## Table of density of states near the Fermi level and work function for films with (100) faces

The following table gives calculated values of density of states near the Fermi level and work function for 8 films with (100) faces. All calculations used AM05 and were run in SIESTA 5.4.2. These calculations start from structures relaxed with r2SCAN.

| crystal | crystal structure | film | DOS within 0.2 eV of the Fermi level (states/eV per atom) | work function (eV) |
|---|---|---|---|---|
| ZrNiP2(100) | P4/nmm | 7.2 Å | 0.647 | 4.258 |
| In4CuAg(100) | I422 | 10.2 Å | 0.443 | 3.704 |
| Cu5Pt(100) | C2/m | 20.9 Å | 0.329 | 4.379 |
| ZrHfN(100) | Cmmm | 7.5 Å | 0.748 | 2.961 |
| AlAg8(100) | I4/mmm | 8.5 Å | 0.315 | 4.018 |
| TiWO4(100) | I-4m2 | 5.8 Å | 0.538 | 4.107 |
| Hf6CN5(100) | C2/m | 6.8 Å | 0.263 | 2.063 |
| LaPd2Sb2(100) | P4/nmm | 9.3 Å | 0.553 | 3.949 |

Knowing the density of states near the Fermi level of a crystal in this table says little about its work function.